Below are 10 crystals with the cubic perovskite structure. Their lattice parameters a come from LDA calculations carried out in the unnamed code. Only the mean atomic mass is taken from the formula. The other values are calculated.

| crystal | a (Å) | mean atomic mass (u) |
|---|---|---|
| KCoF3 | 3.952 | 31 |
| KTaO3 | 3.952 | 54 |
| BaTiO3 | 3.935 | 47 |
| CsSrF3 | 4.648 | 56 |
| LaAlO3 | 3.738 | 43 |
| TlMnCl3 | 4.851 | 73 |
| CsCaF3 | 4.407 | 46 |
| CsPbBr3 | 5.770 | 116 |
| BaLiF3 | 3.888 | 40 |
| CsPbCl3 | 5.521 | 89 |

Among these crystals, LaAlO3 has the smallest lattice parameter a, 3.738 Å, while that of CsPbBr3 is largest, 5.770 Å. Crystals with a higher mean atomic mass mostly have a larger lattice parameter a as well. For LaAlO3 and KCoF3, the mean atomic mass is 43 u and 31 u, and the lattice parameter a is 3.738 Å and 3.952 Å. Here the crystal with the higher mean atomic mass has the smaller lattice parameter a, against the tendency. Averaged over the 4 crystals that contain caesium, the lattice parameter a is 5.087 Å. For the remaining crystals the mean is 4.053 Å.